The band gaps given below for 12 crystals of space group Cm that contain oxygen were obtained from HSE06 calculations performed with VASP. Structural relaxation had been carried out with r2SCAN before the present calculations. We note that the mean atomic mass follows from the composition and was not computed.

| crystal | mean atomic mass (u) | band gap (eV) |
|---|---|---|
| BaSrBi2O6 | 73.9 | 0.844 |
| Ti2SnPb3O9 | 65.3 | 3.633 |
| LaLu5ScAlO12 | 63.9 | 5.494 |
| Ta2O5 | 63.1 | 4.578 |
| La4C4S3O | 59.7 | 2.963 |
| BaSrSb2O6 | 56.4 | 1.638 |
| BaSrAs2O6 | 47.1 | 2.308 |
| K2TaNbO6 | 44.8 | 3.527 |
| ScGaIn2O6 | 44.0 | 3.640 |
| BaSrP2O6 | 38.3 | 1.429 |
| MgZn3O4 | 35.6 | 3.141 |
| Sc2SiSnO7 | 31.7 | 5.854 |

The data do not reveal any clear connection between the mean atomic mass and the band gap.